This entry gives the calculated mean nearest-neighbour distance, net spin moment per atom and density of states near the Fermi level for 13 crystals of two elements, obtained with revTPSS in VASP 6.6.1.

| crystal | mean nearest-neighbour distance (Å) | net moment per atom (μB) | DOS within 0.2 eV of the Fermi level (states/eV per atom) |
|---|---|---|---|
| TiMo (P4/mmm) | 2.637 | 0.14 | 1.239 |
| RuMo (CsCl type) | 2.677 | 0.36 | 1.776 |
| VPb2 (P6_222) | 2.967 | 0.47 | 0.684 |
| Ni3Pt (P2/m) | 2.459 | 0.53 | 1.231 |
| NiRh (R-3m) | 2.566 | 0.59 | 1.480 |
| FeB (I4_1/amd) | 1.954 | 0.69 | 0.594 |
| MnAl (CsCl type) | 2.527 | 0.95 | 0.931 |
| NiO (rock salt) | 2.097 | 0.99 | 0.211 |
| FeNi3 (Cu3Au type) | 2.467 | 1.21 | 0.694 |
| MnBi (NiAs type) | 2.834 | 1.75 | 0.447 |
| Fe3As (Pm-3n) | 2.347 | 1.82 | 0.625 |
| MnPd (CsCl type) | 2.668 | 2.26 | 0.513 |
| MnPt (CsCl type) | 2.672 | 2.26 | 0.524 |

Among the crystals that contain manganese, 4 in number, the net spin moment per atom averages 1.80 μB. Among the rest it averages 0.76 μB. As a rule, the net spin moment per atom is smaller where the density of states near the Fermi level is higher, with some exceptions. Compared with FeB, FeNi3 has a higher density of states near the Fermi level (0.694 states/eV per atom against 0.594 states/eV per atom) and still a net spin moment per atom that is larger (1.21 μB against 0.69 μB).